### Calculated volume per atom, density and formation energy of crystals that contain hafnium

This entry collects the volume per atom, density and formation energy of 16 crystals that contain hafnium. The values are results of SevenNet-0 calculations performed with SevenNet. The column of mean atomic mass is derived from the chemical formulae rather than from the calculations.

| crystal | volume per atom (Å³) | density (g/cm³) | formation energy (eV/atom) | mean atomic mass (u) |
|---|---|---|---|---|
| Sr2HfTiO6 (Pmm2) | 13.417 | 6.2 | -3.282 | 49.76 |
| LiHf2BiO6 (R3) | 13.179 | 8.4 | -2.746 | 66.89 |
| Zr3HfAlInN2 (P3m1) | 17.022 | 7.6 | -1.101 | 77.75 |
| HfSiO4 (Cmmm) | 10.289 | 7.3 | -2.960 | 45.10 |
| HfNbN2 (P-3m1) | 11.348 | 11.0 | -1.400 | 74.85 |
| Rb2HfCl6 (Fm-3m) | 31.310 | 3.3 | -2.078 | 62.46 |
| HfSnO4 (P2_1/c) | 12.693 | 7.9 | -2.610 | 60.20 |
| HfZn3Al2Ga (C2/m) | 18.340 | 6.4 | -0.147 | 71.19 |
| Ba3HfAl2O8 (Cm) | 13.838 | 6.6 | -2.945 | 55.17 |
| HfWN2 (P4/mmm) | 11.062 | 14.6 | -0.740 | 97.59 |
| Zr2HfNi3Sn3 (Imm2) | 19.340 | 8.5 | -0.653 | 99.24 |
| HfTiTa2N4 (P2/m) | 10.707 | 12.5 | -1.403 | 80.54 |
| HfWC2 (P-6m2) | 11.670 | 13.7 | -0.263 | 96.59 |
| KScHfSnO6 (Pm) | 14.209 | 5.6 | -2.590 | 47.72 |
| ZrHfGe2O6 (R3m) | 14.588 | 5.8 | -2.498 | 51.10 |
| HfTaSi2Ge2 (C2) | 16.235 | 9.6 | -0.419 | 93.48 |

Of the crystals in the table, HfWN2 has the highest density, at 14.6 g/cm³, and Rb2HfCl6 the lowest, at 3.3 g/cm³. Crystals with a higher mean atomic mass tend, on the whole, to have a higher density as well. An exception is found in Rb2HfCl6 and HfSiO4. The mean atomic mass of Rb2HfCl6 is higher (62.46 u against 45.10 u), but its density, at 3.3 g/cm³, is lower than that of HfSiO4, at 7.3 g/cm³. Rb2HfCl6 is less dense than HfSiO4 despite its heavier atoms. The reason is the larger space each atom occupies in Rb2HfCl6, 31.310 Å³ as opposed to 10.289 Å³. Averaged over the 4 crystals that contain nitrogen, the density amounts to 11.4 g/cm³. For the others, the average is 7.4 g/cm³. The density of HfWN2 is 14.6 g/cm³, that of Zr2HfNi3Sn3 is 8.5 g/cm³, even though the two crystals hardly differ in mean atomic mass (97.59 u and 99.24 u).